Below are calculated values of the Debye temperature, maximum zone-centre phonon frequency without LO shift and Poisson's ratio for 9 crystals that contain phosphorus. The method is SevenNet-l3i5, and the program is SevenNet 0.13.0.

\begin{tabular}{lrrr}
\hline
crystal & elastic Debye temperature (K) & max. phonon at Γ, no LO shift (cm⁻¹) & Poisson's ratio \\
\hline
NbP (WC type) & 578 & 372.8 & 0.22 \\
AlGa5PN5 (Cm) & 512 & 603.7 & 0.29 \\
Al4AsP3 (Amm2) & 454 & 403.5 & 0.30 \\
TaNbP2 (Cm) & 442 & 353.4 & 0.29 \\
Al4As3P (Amm2) & 369 & 390.1 & 0.30 \\
Ga2InAsP2 (Cm) & 320 & 330.2 & 0.26 \\
TaNbP2 (Pmma) & 286 & 374.4 & 0.39 \\
In4Sb3P (P-4m2) & 179 & 294.7 & 0.33 \\
In3AuP2Te2 (P-4m2) & 171 & 309.1 & 0.35 \\
\hline
\end{tabular}

In most cases, a higher Debye temperature goes with a higher maximum zone-centre phonon frequency without LO shift. The tendency fails for NbP and Al4AsP3. Of the two, NbP has the higher Debye temperature, with 578 K against 454 K. But the maximum zone-centre phonon frequency without LO shift of NbP is lower: 372.8 cm⁻¹ against 403.5 cm⁻¹. TaNbP2 (Cm) and TaNbP2 (Pmma) also depart from the trend. With 442 K, TaNbP2 (Cm) has a higher Debye temperature than TaNbP2 (Pmma), which has 286 K. The maximum zone-centre phonon frequency without LO shift of TaNbP2 (Cm) (353.4 cm⁻¹) is still lower than the maximum zone-centre phonon frequency without LO shift of TaNbP2 (Pmma) (374.4 cm⁻¹). The maximum zone-centre phonon frequency without LO shift ranges from 294.7 cm⁻¹ for In4Sb3P to 603.7 cm⁻¹ for AlGa5PN5. The maximum zone-centre phonon frequency without LO shift averages 465.8 cm⁻¹ over the 3 crystals that contain aluminium. Over the rest it averages 339.1 cm⁻¹.

A calculated crystal is not necessarily one that can be made. These calculations do not decide this. Some of the crystals here are known only on paper.